Calculated minimum direct gap, ionisation energy and electron affinity of films with (110) faces

The table lists the minimum direct gap, ionisation energy and electron affinity of 13 films with (110) faces. All values were calculated with LAK in VASP 6.6.1. The geometries used here come from an earlier relaxation with r2SCAN.

```
crystal       crystal structure    film  minimum direct gap (eV)  ionisation energy (eV)  electron affinity (eV)
Li4HN(110)               I4_1/a   3.4 Å                     1.27                   2.861                   1.590
LiCl(110)             rock salt   3.6 Å                     5.90                   7.491                   1.591
SrSe(110)             rock salt  13.2 Å                     2.39                   4.386                   1.997
SrCaTe2(110)             P4/mmm  12.9 Å                     2.35                   4.835                   2.484
ZnTe(110)           zinc blende   8.6 Å                     2.39                   5.395                   3.005
ZnS(110)            zinc blende  15.4 Å                     3.24                   6.458                   3.215
CaC2(110)                I4/mmm  16.2 Å                     2.11                   5.247                   3.309
InSb(110)           zinc blende   9.2 Å                     1.12                   4.737                   3.680
TiCoBi(110)        half-Heusler  10.5 Å                     0.38                   4.249                   3.865
Nb2O5(110)                 C2/m  11.0 Å                     2.94                   6.991                   4.142
GaP(110)            zinc blende   9.6 Å                     2.18                   5.726                   4.148
TaAlO4(110)              I4_1md   6.9 Å                     4.06                   8.364                   4.308
SnSeS(110)                 Imma  10.6 Å                     1.05                   6.086                   5.040
```

- A higher ionisation energy usually goes with a larger minimum direct gap here. This is a tendency, not a strict rule.
- Compare SnSeS(110) with SrSe(110). The ionisation energy of SnSeS(110) is higher, at 6.086 eV versus 4.386 eV. Its minimum direct gap, at 1.05 eV versus 2.39 eV, is smaller all the same.
- The largest minimum direct gap here is 5.90 eV, for LiCl(110). The smallest is 0.38 eV, for TiCoBi(110).